# Computed maximum zone-centre phonon frequency without LO shift, minimum optical phonon frequency, lattice parameter a and density of states near the Fermi level for a set of crystals of space group P-6m2

Every value in the table below is a calculated one: the unnamed code was used with PBE+D3(BJ) to obtain the maximum zone-centre phonon frequency without LO shift, minimum optical phonon frequency, lattice parameter a and density of states near the Fermi level of 15 crystals of space group P-6m2.

| crystal | max. phonon at Γ, no LO shift (cm⁻¹) | min. optical phonon at Γ (cm⁻¹) | a (Å) | DOS within 0.2 eV of the Fermi level (states/eV per atom) |
|---|---|---|---|---|
| ScNbSe4 | 280 | 17.04 | 3.4621 | 1.0 |
| ScNbTe4 | 240 | 23.13 | 3.6543 | 1.0 |
| ReMoP2Cl2 | 338 | −78.45 | 2.9821 | 0.9 |
| NbMoTe2Se2 | 331 | 28.54 | 3.3987 | 0.8 |
| TaMoN2Cl2 | 643 | −489.20 | 3.0764 | 0.7 |
| TiTaSe4 | 312 | 31.93 | 3.4350 | 0.7 |
| RuWO4 | 701 | −449.82 | 2.8548 | 0.6 |
| ScNbS4 | 373 | −41.95 | 3.5197 | 0.6 |
| ReMoS4 | 453 | 36.39 | 3.1421 | 0.6 |
| TaWAs2Cl2 | 300 | 23.97 | 3.0200 | 0.5 |
| TaMoSe2S2 | 390 | 25.07 | 3.2894 | 0.4 |
| NbPF | 449 | 20.42 | 2.8949 | 0.4 |
| NbWS4 | 419 | 27.86 | 3.2258 | 0.4 |
| ZnSiN2 | 720 | −223.32 | 3.1367 | 0.3 |
| WMoS2O2 | 665 | 24.63 | 2.9707 | 0.1 |

If you sort the table by density of states near the Fermi level, you will find that a higher density of states near the Fermi level generally means a lower maximum zone-centre phonon frequency without LO shift. TaMoN2Cl2 and TaWAs2Cl2 are an example that does not fit. Although the density of states near the Fermi level of TaMoN2Cl2 is higher (0.7 states/eV per atom, versus 0.5 states/eV per atom for TaWAs2Cl2), its maximum zone-centre phonon frequency without LO shift is higher (643 cm⁻¹, versus 300 cm⁻¹). The mean density of states near the Fermi level is 0.9 states/eV per atom for the 3 crystals that contain scandium and 0.5 states/eV per atom for all other crystals in the table. In the table of phonon frequencies, a negative entry is how an imaginary frequency is usually written. An imaginary frequency means that the structure is not stable in this form.